**The surface energy and mean nearest-neighbour distance of films that contain yttrium**

I ran MACE-MPA-0 calculations in MACE for 16 films that contain yttrium, and the table collects the resulting surface energy and mean nearest-neighbour distance.

\begin{tabular}{lrrrr}
\hline
crystal & crystal structure & film & surface energy (J/m²) & mean nearest-neighbour distance (Å) \\
\hline
NaLiY2Se4(010) & C2/m & 10.1 Å & 0.72 & 2.76 \\
YScO3(11-20) & P3m1 & 7.1 Å & 1.21 & 2.08 \\
YBi(001) & rock salt & 15.8 Å & 0.47 & 3.12 \\
LuYInNi2(010) & Amm2 & 5.7 Å & 1.19 & 2.61 \\
YScIn2N4(11-20) & R-3m & 5.0 Å & 1.74 & 2.27 \\
Y2TeO6(10-11) & R-3 & 4.9 Å & 0.75 & 1.98 \\
Y2ScGaN4(010) & Cm & 8.1 Å & 1.87 & 2.10 \\
LaY3P4(100) & I4/mmm & 11.6 Å & 0.74 & 2.81 \\
CaYAgGe(100) & C2/m & 5.5 Å & 0.57 & 2.88 \\
YTiGe(100) & P4/nmm & 8.0 Å & 1.43 & 2.75 \\
YAl3N4(100) & C2/m & 4.9 Å & 1.90 & 1.91 \\
YInN2(001) & I4\_1/amd & 9.4 Å & 0.93 & 2.32 \\
YNi(001) & Pnma & 10.8 Å & 1.21 & 2.66 \\
YOs2(10-10) & P6\_3/mmc & 13.6 Å & 1.83 & 2.73 \\
Y2Sc3N5(100) & C2/m & 4.7 Å & 2.60 & 2.11 \\
YRuBi(110) & half-Heusler & 9.4 Å & 0.74 & 2.75 \\
\hline
\end{tabular}

Y2Sc3N5(100) has the highest surface energy here (2.60 J/m²), while YBi(001) sits at the other end with 0.47 J/m². Crystals with a larger mean nearest-neighbour distance mostly turn out to have a lower surface energy. YOs2(10-10) and Y2TeO6(10-11) break the pattern. With 2.73 Å, YOs2(10-10) has the larger mean nearest-neighbour distance (against 1.98 Å for Y2TeO6(10-11)), while its surface energy of 1.83 J/m² is higher than the 0.75 J/m² of Y2TeO6(10-11). If I separate the 5 crystals that contain nitrogen from the others, their mean surface energy comes to 1.81 J/m², compared with 0.99 J/m².